# Results for single layers that contain sulfur: band gap, ionisation energy and electron affinity

Below are 11 single layers that contain sulfur with their band gap, ionisation energy and electron affinity, each calculated with SCAN using VASP. The crystal structures were relaxed beforehand with PBE.

```
crystal	band gap (eV)	ionisation energy (eV)	electron affinity (eV)
Pb4S3O	1.1	4.1	3.0
Pb4SO3	1.8	4.4	2.6
Pb2SO	1.5	4.4	2.9
PbS	1.5	4.4	2.9
Mo2SeS3	1.7	6.0	4.3
Al2SeS	2.4	6.3	3.9
Ga2In4Se3S3	1.8	6.3	4.5
ZrPtS4	1.1	6.4	5.2
Bi2S3	1.3	6.7	5.4
Ga2S3	0.8	6.9	6.1
In2S3	1.4	7.2	5.8
```

In this table, Ga2S3 has the largest electron affinity, at 6.1 eV, and Pb4SO3 the smallest, at 2.6 eV. The electron affinity and the ionisation energy tend to move in the same direction here, so crystals with a larger electron affinity generally have a higher ionisation energy. Compare Pb4S3O and Pb4SO3. The electron affinity is larger for Pb4S3O (3.0 eV against 2.6 eV), but the ionisation energy of Pb4S3O is lower (4.1 eV against 4.4 eV), contrary to the trend. Taking only the 4 crystals that contain lead, the mean electron affinity is 2.9 eV. The remaining crystals average 5.0 eV.